Longitudinal speed of sound, minimum optical phonon frequency and volume per atom of crystals of space group Imm2

Below are the longitudinal speed of sound, minimum optical phonon frequency and volume per atom of 16 crystals of space group Imm2. The values come from PET-MAD-S 1.6+D3(BJ) calculations done in UPET, not from measurement. No calculation was needed for the mean atomic mass, which is given by the formula.

| crystal | mean atomic mass (u) | longitudinal speed of sound (km/s) | min. optical phonon at Γ (cm⁻¹) | volume per atom (Å³) |
|---|---|---|---|---|
| BaSrBi | 144.64 | 2.93 | 41 | 41.0 |
| Zn4HgTe5 | 110.01 | 3.49 | 28 | 29.2 |
| Ga2InSb3 | 103.26 | 3.80 | 49 | 30.3 |
| Al2GaIn2Sb5 | 96.21 | 3.94 | 39 | 30.9 |
| In3SbAsP | 95.35 | 4.04 | 46 | 29.1 |
| GaIn4As5 | 90.36 | 4.12 | 45 | 26.8 |
| In5As3P2 | 86.08 | 4.25 | 45 | 26.9 |
| In3AsP2 | 80.22 | 4.45 | 59 | 26.2 |
| AlGa2Sb2As | 80.81 | 4.50 | 60 | 26.5 |
| Ga3SbAsP | 72.80 | 4.79 | 67 | 23.4 |
| Al4GaAs5 | 55.23 | 5.51 | 70 | 22.6 |
| Al3SbAsP | 51.43 | 5.66 | 75 | 23.8 |
| Al5SbAs3P | 51.24 | 5.70 | 63 | 23.3 |
| Al5As3P2 | 42.16 | 6.37 | 80 | 21.6 |
| YScInN3 | 48.45 | 7.27 | 131 | 12.7 |
| Y2Sc3In2N7 | 45.74 | 7.50 | 93 | 12.5 |

In most cases, the crystal with the higher mean atomic mass has the lower longitudinal speed of sound. Against the tendency, the longitudinal speed of sound of AlGa2Sb2As is higher than that of In3AsP2 (4.50 km/s against 4.45 km/s), even though AlGa2Sb2As has the higher mean atomic mass (80.81 u against 80.22 u). At the top of the range in longitudinal speed of sound sits Y2Sc3In2N7 with 7.50 km/s, and at the bottom BaSrBi with 2.93 km/s. For Al3SbAsP 5.66 km/s, Ga3SbAsP 4.79 km/s, In3SbAsP 4.04 km/s, where one element moves down a group, the longitudinal speed of sound falls at every step.